### Calculated minimum direct gap, mean nearest-neighbour distance, density and formation energy for crystals that contain aluminium

In the following table, 6 crystals that contain aluminium are compared by their minimum direct gap, mean nearest-neighbour distance, density and formation energy. These values come from calculations with PBEsol in VASP 6.6.1.

\begin{tabular}{lrrrrr}
\hline
crystal & structure & minimum direct gap (eV) & mean nearest-neighbour distance (Å) & density (g/cm³) & formation energy (eV/atom) \\
\hline
ScAlGaInN4 & P2/m & 1.08 & 2.13 & 6.24 & -0.79 \\
AlAgHg2S4 & I-42m & 0.49 & 2.37 & 6.00 & -0.46 \\
YScAl2N4 & Pmmm & 0.64 & 2.18 & 4.64 & -1.35 \\
Al4BSb5 & Imm2 & 0.37 & 2.52 & 4.51 & 0.06 \\
Al5In2Sb5P2 & Cm & 0.41 & 2.55 & 4.43 & -0.16 \\
AlGa2InP4 & P3m1 & 0.84 & 2.38 & 3.92 & -0.36 \\
\hline
\end{tabular}

The highest density is found for ScAlGaInN4 and the lowest for AlGa2InP4, with values of 6.24 g/cm³ and 3.92 g/cm³. In most cases, a crystal with a larger mean nearest-neighbour distance has a lower density. AlAgHg2S4 and YScAl2N4 go against this tendency. AlAgHg2S4 has the larger mean nearest-neighbour distance of the two (2.37 Å against 2.18 Å), but its density (6.00 g/cm³) is higher than that of YScAl2N4 (4.64 g/cm³). The density of AlAgHg2S4 is 6.00 g/cm³ and that of AlGa2InP4 is 3.92 g/cm³, a clear difference, even though their mean nearest-neighbour distance is nearly the same (2.37 Å and 2.38 Å).